The following table gives the ionisation energy and minimum direct gap for 7 films that contain cadmium. The values are results of PBE calculations run in GPAW 26.7.0 with local orbitals. The underlying structures are those obtained from an earlier relaxation with PBEsol.

| crystal | crystal structure | film | ionisation energy (eV) | minimum direct gap (eV) |
|---|---|---|---|---|
| ZnCdSe2(11-20) | P3m1 | 8.3 Å | 5.8 | 1.86 |
| Cd2TeSe(11-20) | P3m1 | 6.7 Å | 5.6 | 1.80 |
| CdGeAsP(11-20) | R3m | 4.1 Å | 5.4 | 1.19 |
| Cd2AsI(11-20) | R3m | 9.0 Å | 5.1 | 1.22 |
| CdSnAs2(110) | I-42d | 6.5 Å | 4.9 | 0.58 |
| CdPbTe2(11-20) | R-3m | 4.4 Å | 4.8 | 1.50 |
| CaCd2Sb2(0001) | – | 8 Å, Cd at the surface | 4.1 | 0.76 |

The highest ionisation energy in the table belongs to ZnCdSe2(11-20) (5.8 eV), whereas the lowest ionisation energy is found for CaCd2Sb2(0001) (4.1 eV). As a rule, though not without exceptions, a higher ionisation energy is accompanied by a larger minimum direct gap. Against this tendency, CdGeAsP(11-20) has a higher ionisation energy than CdPbTe2(11-20) (5.4 eV and 4.8 eV) but a smaller minimum direct gap (1.19 eV and 1.50 eV).